Summary of electron affinity, band gap and ionisation energy for sheets that contain bismuth

The table lists the electron affinity, band gap and ionisation energy of 9 sheets that contain bismuth, calculated with PBE in GPAW 26.7.0.

| crystal | electron affinity (eV) | band gap (eV) | ionisation energy (eV) |
|---|---|---|---|
| Sc2BiSbTe4Se2 | 4.6 | 0.67 | 5.3 |
| Bi2Sb2Se5S | 5.1 | 0.58 | 5.6 |
| BiSb5S9 | 5.2 | 0.65 | 5.9 |
| BiPS3 | 5.3 | 0.64 | 5.9 |
| Bi4TeS5 | 5.3 | 1.02 | 6.3 |
| ScBiS3 | 4.4 | 2.13 | 6.5 |
| BiI3 | 4.0 | 2.57 | 6.6 |
| BiBr3 | 4.3 | 2.97 | 7.3 |
| BiCl3 | 4.4 | 3.36 | 7.8 |

Of the crystals listed, BiCl3 has the highest ionisation energy, at 7.8 eV, and Sc2BiSbTe4Se2 the lowest, at 5.3 eV. The band gap and the ionisation energy tend to rise together, with a larger band gap usually accompanied by a higher ionisation energy.

An exception is seen for Sc2BiSbTe4Se2 and BiPS3: Sc2BiSbTe4Se2 has the larger band gap of the two (0.67 eV against 0.64 eV), yet its ionisation energy is lower (5.3 eV against 5.9 eV). If the table is divided, the 3 crystals that contain antimony give a mean ionisation energy of 5.6 eV, and the others give 6.7 eV.